**Calculated band gap and mean nearest-neighbour distance for crystals of space group P31m**

The table below lists the band gap and mean nearest-neighbour distance of 8 crystals of space group P31m. All values were calculated with r2SCAN in VASP.

```
crystal,band gap (eV),mean nearest-neighbour distance (Å)
Zn6Te5Se,1.6,2.57
Zn6Te5S,1.6,2.52
Ca6Bi3Br2Cl,1.5,2.98
Mg3Si2GeN6,1.4,1.80
Zn6Te5O,0.4,2.36
Ta5SiC6,0.0,2.03
Al2Ga3SbAs3N3,0.0,2.10
TiW3Si2C6,0.0,1.95
```

As a rule, crystals with a larger band gap also have a larger mean nearest-neighbour distance, though the tendency is not strict. One exception is Mg3Si2GeN6. Its band gap is larger than that of Al2Ga3SbAs3N3 (1.4 eV against 0.0 eV), yet its mean nearest-neighbour distance is smaller (1.80 Å against 2.10 Å).